## Point defects in crystals that contain scandium: maximum atomic spin moment, defect formation energy and gap between filled and empty levels

We now look at 10 point defects in crystals that contain scandium. Their maximum atomic spin moment, defect formation energy and gap between filled and empty levels, as given below, come from PBEsol calculations carried out in VASP.

| crystal | crystal structure | defect | max. spin moment of an atom (μB) | defect formation energy (eV) | gap between filled and empty levels (eV) |
|---|---|---|---|---|---|
| ScAl3O6 | R3 | Sc vacancy, cell of 39 atoms | 0.392 | 12.776 | 0.00 |
| ScF3 | ReO3 type | H interstitial, cell of 33 atoms | 0.371 | 2.325 | 4.02 |
| ScGaInN3 | Imm2 | N interstitial, −2.4% biaxial strain in the (001) plane, cell of 31 atoms | 0.233 | 1.950 | 0.29 |
| YScAl4N6 | Cm | Al vacancy (site 2 of 2), cell of 35 atoms | 0.438 | 9.200 | 0.21 |
| ScAl3In2N6 | P3m1 | Sc interstitial, cell of 37 atoms | 0.207 | 2.848 | 0.00 |
| ScAlB2N4 | Pm | Al vacancy, cell of 31 atoms | 0.240 | 6.252 | 0.00 |
| Sc2CdO4 | spinel | Sc vacancy, cell of 27 atoms | 0.384 | 13.467 | 0.00 |
| ScIn2Cu3O6 | C2/m | Cu vacancy (site 1 of 2), cell of 35 atoms | 0.126 | 1.200 | 0.00 |
| Sc2Zn2GaInO8 | Cm | Sc vacancy (site 2 of 2), cell of 27 atoms | 0.303 | 11.608 | 0.00 |
| YSc2InO6 | R3 | In interstitial, cell of 41 atoms | 0.176 | 6.249 | 0.32 |

There is a general tendency for the defect formation energy to be higher in crystals whose maximum atomic spin moment is larger. Not every pair follows this. Although the H interstitial in ScF3 has a larger maximum atomic spin moment than the Al vacancy in ScAlB2N4 (0.371 μB against 0.240 μB), its defect formation energy is lower (2.325 eV against 6.252 eV). The 5 crystals that contain indium have a mean maximum atomic spin moment of 0.209 μB, while the others have a mean of 0.365 μB.

For these energies, the defects are neutral and the pure elements serve as the source and sink of atoms.